The following linear thermal expansion coefficient at 300 K and effective hole mass of 17 crystals of four elements come from calculations I ran in VASP with PBEsol.

| crystal | structure | linear thermal expansion at 300 K (×10⁻⁶/K) | hole mass (mₑ) |
|---|---|---|---|
| MgHgTeSe | Pmm2 | 3.1 | 0.1 |
| B3SbAsP | Cm | 3.7 | 0.3 |
| Lu2VPO8 | I-4m2 | 4.1 | 8.2 |
| ZnCd2HgS4 | P-4m2 | 4.2 | 0.2 |
| AlGa2InP4 | P-4m2 | 4.4 | 0.2 |
| Be2GeSnP4 | I-4 | 4.5 | 0.2 |
| AlGa2SbP2 | I-4m2 | 4.8 | 0.2 |
| Si2SnPbO8 | Cmmm | 5.1 | 1.4 |
| Ga2InAs2P | I-4m2 | 5.6 | 0.1 |
| Zn2HgSe2S | I-4m2 | 5.7 | 0.1 |
| Nb2Fe2SbAs | P-4m2 | 6.6 | 1.0 |
| LiIn2AgTe4 | I-4 | 6.7 | 0.2 |
| Ti4NiPt3Ge4 | P-43m | 7.3 | 0.7 |
| ZnGaInSe4 | I-4 | 8.3 | 0.2 |
| SrGaGeH | P3m1 | 14.6 | 0.2 |
| Na3Lu2YS6 | C2/m | 17.0 | 0.5 |
| BaAgSF | P4/nmm | 20.7 | 0.8 |

In this set, knowing the effective hole mass of a crystal tells little about its linear thermal expansion coefficient at 300 K. Averaged over the 4 crystals that contain sulfur, the linear thermal expansion coefficient at 300 K is 11.9 ×10⁻⁶/K. For the rest it is 6.1 ×10⁻⁶/K. BaAgSF has the largest linear thermal expansion coefficient at 300 K in the table, at 20.7 ×10⁻⁶/K, and MgHgTeSe the smallest, at 3.1 ×10⁻⁶/K. Some of these crystals exist only on paper, and calculations of this kind do not show which of them can be made.